# Point defects in crystals that contain selenium, change in volume per atom, substitution energy, maximum atomic spin moment and distance to the site's neighbours

I calculated the change in volume per atom, substitution energy, maximum atomic spin moment and distance to the site's neighbours of 11 point defects in crystals that contain selenium with rev-vdW-DF2, using VASP, and collected the results in the table below.

| crystal | crystal structure | defect | change in volume (%) | substitution energy (eV) | max. spin moment of an atom (μB) | mean distance to neighbours (Å) |
|---|---|---|---|---|---|---|
| VMoTe3Se | P3m1 | P-doped, cell of 24 atoms | -2.3 | 0.388 | 0.8 | 2.3949 |
| NbFeSe4 | P-6m2 | Ni-doped, cell of 24 atoms | 0.1 | 0.445 | 1.6 | 2.4230 |
| GeSe2 | CdI2 type | Cr-doped, cell of 27 atoms | -3.6 | -0.935 | 2.4 | 2.4943 |
| GaSe | P-6m2 | Nb-doped, cell of 32 atoms | 0.6 | 2.170 | 1.2 | 2.5306 |
| W4Te7Se | P3m1 | Fe-doped, cell of 36 atoms | -0.2 | 1.402 | 1.5 | 2.5690 |
| VSbSe4 | P-6m2 | W-doped, +2% biaxial strain in the (0001) plane, cell of 24 atoms | 0.0 | 0.862 | 0.7 | 2.5773 |
| VSnSe2S2 | P-3m1 | In-doped, cell of 24 atoms | -2.6 | 0.261 | 1.1 | 2.5881 |
| NbVSe2S2 | P3m1 | As-doped, cell of 24 atoms | -0.9 | 1.093 | 0.7 | 2.6244 |
| TiPtTe2Se2 | P-3m1 | Al-doped, cell of 24 atoms | 0.9 | 0.009 | 0.0 | 2.7183 |
| BiSeI | Pnma | S-doped, cell of 24 atoms | -1.6 | 1.852 | 0.3 | 2.7684 |
| InSe | P6_3/mmc | Te-doped, cell of 32 atoms | 0.5 | 2.183 | 0.3 | 3.0277 |

In this table Cr-doped GeSe2 reaches the largest maximum atomic spin moment, 2.4 μB, while Al-doped TiPtTe2Se2 has the smallest maximum atomic spin moment, 0.0 μB. Most crystals with a larger distance to the site's neighbours come out with a smaller maximum atomic spin moment. Compare Fe-doped W4Te7Se with P-doped VMoTe3Se. With 2.5690 Å against 2.3949 Å, Fe-doped W4Te7Se has a larger distance to the site's neighbours, yet its maximum atomic spin moment of 1.5 μB is larger than the 0.8 μB of P-doped VMoTe3Se.

For the defects, the charge is zero and the reference for exchanged atoms is the pure elements.